We calculated the densities of states near the Fermi level of 12 crystals that contain cadmium with LDA in SIESTA. The results are collected in the table below. The structures used here are not relaxed with the same method. They were relaxed earlier with PBEsol. Only the mean atomic mass does not come from the calculations. It is computed from the formula.

```
crystal               DOS within 0.2 eV of the Fermi level (states/eV per atom)  mean atomic mass (u)
Ba2CdNiC6 (Fm-3m)                                                          1.22                    52
Mn3Cd2Fe3 (P-6m2)                                                          1.20                    70
Ba2CdPtC6 (Fm-3m)                                                          1.09                    65
YCdPb (half-Heusler)                                                       0.65                   136
Zr3Cd2Ag3 (Pmm2)                                                           0.65                   103
Cd3Ni3Se4 (Pm)                                                             0.50                    83
Cd3Ni3Te4 (Pm)                                                             0.49                   102
Cd5Te4Se (I4/mmm)                                                          0.44                   115
Cd3PdN (Pm-3m)                                                             0.42                    92
Al3Cd5 (Amm2)                                                              0.36                    80
MgCdB2C2 (Pmm2)                                                            0.17                    30
Zn2Cd3O5 (R-3m)                                                            0.02                    55
```

There is no clear trend linking the density of states near the Fermi level to the mean atomic mass in this set of crystals. Among these crystals, the density of states near the Fermi level ranges from 0.02 states/eV per atom for Zn2Cd3O5 to 1.22 states/eV per atom for Ba2CdNiC6.

Calculations of this kind do not show whether all of these crystals can be made. Some of them exist only on paper.